## Crystals of three elements compared by minimum optical phonon frequency, volume per atom and maximum zone-centre phonon frequency without LO shift

Here we look at 18 crystals of three elements. For each one, the minimum optical phonon frequency, volume per atom and maximum zone-centre phonon frequency without LO shift were computed with PET-OMat-S, using UPET 0.3.1, and the results are collected in the table.

```
crystal    structure  min. optical phonon at Γ (cm⁻¹)  volume per atom (Å³)  max. phonon at Γ, no LO shift (cm⁻¹)
B5As2N3         Imm2                            184.8                 8.741                                991.38
HfTi2C3         Immm                            199.5                11.039                                650.94
TiTaN2           P-6                            149.7                11.075                                685.58
Na2PtO6          R-3                             82.4                11.851                                774.07
Hf6C5N          C2/m                            121.3                12.395                                682.34
HfCo4Mo        F-43m                             29.8                12.726                                340.25
Ni3Cu3Sb2       Pmm2                             89.5                13.695                                227.93
Al3Ru2W3        Pmm2                            -85.6                14.934                                370.16
Zr3TiN2         Amm2                            151.4                15.251                                507.52
Al12CuIr3       Pmm2                            -56.6                15.633                                432.91
Al6NiPt3        P3m1                             68.9                15.707                                378.32
Ga2PN         Pmn2_1                             77.8                15.869                                549.12
TiAl2Ag       P4/mmm                            139.1                16.255                                315.20
Cu2AuSn         P3m1                             40.2                17.195                                210.81
LaNi2Ge2      I4/mmm                             53.1                17.522                                233.16
MgAl2S4       spinel                            130.8                19.177                                413.23
Ga2In3Pt3       Pmm2                            -46.8                20.492                                231.76
Cd2SeS         P-4m2                             48.6                27.974                                235.74
```

The largest volume per atom belongs to Cd2SeS (27.974 Å³), the smallest to B5As2N3 (8.741 Å³). As a rough rule, crystals with a larger volume per atom tend to have a lower maximum zone-centre phonon frequency without LO shift. MgAl2S4 and Ni3Cu3Sb2 run against this tendency. MgAl2S4 has the larger volume per atom of the two (19.177 Å³ and 13.695 Å³), while its maximum zone-centre phonon frequency without LO shift is higher (413.23 cm⁻¹ and 227.93 cm⁻¹). Averaged over the 3 crystals that contain hafnium, the volume per atom is 12.053 Å³, compared with 16.091 Å³ for the remaining crystals. Look first for negative entries among the phonon frequencies. Each one stands for an imaginary frequency, which shows that this form of the structure is not stable.